Crystals of three elements with their calculated bulk modulus and Poisson's ratio

The bulk modulus and Poisson's ratio of 12 crystals of three elements are collected here. Each value is the result of a calculation with PET-OMAD-S in UPET 0.3.1.

```
crystal   structure  bulk modulus (GPa)  Poisson's ratio
Ta4BC        P4/mcc                 257             0.27
PdWGe         P-62m                 228             0.35
W2Si3Ge          Cm                 208             0.19
WSO2         P4/mmm                 177             0.27
MgGeN2          R3m                 137             0.29
Ti6Ga2B       P-62m                 124             0.26
ZnCd4S5          Cm                  62             0.36
In6Sb5P       P-3m1                  55             0.36
Mg6BiSb3         Cm                  43             0.32
BaCd2Sb2      P-3m1                  40             0.35
TaNbTe8        P422                  35             0.21
K5Ca2Bi3     I4/mmm                  16             0.25
```

No clear trend links the Poisson's ratios to the bulk moduli in these data. The bulk modulus is highest for Ta4BC, at 257 GPa, and lowest for K5Ca2Bi3, at 16 GPa.